The table below gives the volume per atom, lattice parameter b and formation energy of 7 crystals of space group Pmn2_1 that contain fluorine, all calculated with PET-MAD-S 1.6 in UPET.

| crystal | volume per atom (Å³) | b (Å) | formation energy (eV/atom) |
|---|---|---|---|
| CaMgF4 | 11.07 | 5.7338 | −3.94 |
| SrMgF4 | 12.41 | 5.9818 | −3.91 |
| LiAgF2 | 12.81 | 6.8097 | −2.13 |
| MgPbF4 | 12.98 | 6.0318 | −3.06 |
| AgBiF4 | 14.23 | 6.3554 | −2.15 |
| BaSrF4 | 16.38 | 6.5182 | −4.21 |
| Ca2Cl3F | 21.39 | 6.9839 | −3.06 |

The lattice parameter b is largest for Ca2Cl3F and smallest for CaMgF4, the two values being 6.9839 Å and 5.7338 Å. Crystals with a larger volume per atom tend to have a larger lattice parameter b as well, although the relation is not strict.

One exception is AgBiF4: its volume per atom of 14.23 Å³ is larger than the 12.81 Å³ of LiAgF2, but its lattice parameter b, 6.3554 Å, is smaller than that of LiAgF2, 6.8097 Å. Crystals that contain magnesium, 3 in number, show a mean lattice parameter b of 5.9158 Å, compared with 6.6668 Å for the rest.